Table of density of states near the Fermi level, density, formation energy and mean nearest-neighbour distance for crystals that contain vanadium

Calculated here with PBEsol in VASP: density of states near the Fermi level, density, formation energy and mean nearest-neighbour distance of 11 crystals that contain vanadium, one row per crystal.

\begin{tabular}{lrrrr}
\hline
crystal & DOS within 0.2 eV of the Fermi level (states/eV per atom) & density (g/cm³) & formation energy (eV/atom) & mean nearest-neighbour distance (Å) \\
\hline
ZrV2N3 (P-3m1) & 0.68 & 6.82 & -1.37 & 2.095 \\
V3GeN (Cmcm) & 0.77 & 6.88 & -0.86 & 2.089 \\
TiNbVSi6 (P2) & 0.30 & 4.90 & -0.63 & 2.514 \\
Nb2VSi6 (C222) & 0.45 & 5.42 & -0.62 & 2.519 \\
VW3N5 (Cm) & 0.44 & 12.18 & -0.60 & 2.022 \\
HfVSi2 (R-3m) & 0.82 & 7.79 & -0.41 & 2.520 \\
VW3Si4 (Pmm2) & 0.48 & 10.38 & -0.18 & 2.489 \\
V3Cr5 (P4/mmm) & 0.61 & 7.32 & -0.09 & 2.457 \\
V2Zn5Pt (C222) & 0.78 & 9.38 & -0.05 & 2.617 \\
TiV4Mo (F-43m) & 1.35 & 6.85 & -0.01 & 2.600 \\
Ti7V (P-6m2) & 1.35 & 4.93 & 0.06 & 2.793 \\
\hline
\end{tabular}

The largest mean nearest-neighbour distance in the table belongs to Ti7V (2.793 Å), the smallest mean nearest-neighbour distance to VW3N5 (2.022 Å). On the whole, mean nearest-neighbour distance and formation energy rise together. Where the mean nearest-neighbour distance is larger, the formation energy is mostly higher too. An exception is Nb2VSi6 against V3Cr5. Its mean nearest-neighbour distance is larger (2.519 Å against 2.457 Å), yet its formation energy is lower (-0.62 eV/atom against -0.09 eV/atom).